Table: electron affinity, ionisation energy and minimum direct gap of films that contain nitrogen

Below: electron affinity, ionisation energy and minimum direct gap for 6 films that contain nitrogen, as calculated with WC in SIESTA. Geometry: relaxed with LDA prior to the calculations recorded here.

```
crystal         crystal structure                    film  electron affinity (eV)  ionisation energy (eV)  minimum direct gap (eV)
Ga3B2N5(110)                    –   8 Å, B at the surface                   4.690                     6.0                      1.6
GaN(110)                        –  8 Å, Ga at the surface                   3.952                     5.6                      1.8
ScInN2(010)                  C2/m                   6.4 Å                   3.792                     4.1                      0.3
Al2Ga3N5(110)                   –  8 Å, Al at the surface                   3.605                     5.3                      2.1
MgGeN2(100)                Pna2_1                  13.7 Å                   3.109                     4.6                      1.5
Li2TaNbN4(010)               C2/m                   6.1 Å                   2.726                     4.3                      1.5
```

Crystals with a higher ionisation energy mostly had a larger electron affinity as well. One case ran the other way: MgGeN2(100), with the higher ionisation energy (4.6 eV against 4.1 eV for ScInN2(010)), had an electron affinity of 3.109 eV, smaller than the 3.792 eV of ScInN2(010). The largest electron affinity in the table was found for Ga3B2N5(110), at 4.690 eV. The smallest electron affinity was that of Li2TaNbN4(010), at 2.726 eV. Mean electron affinity: 4.082 eV for the 3 crystals that contain gallium, 3.209 eV for the others.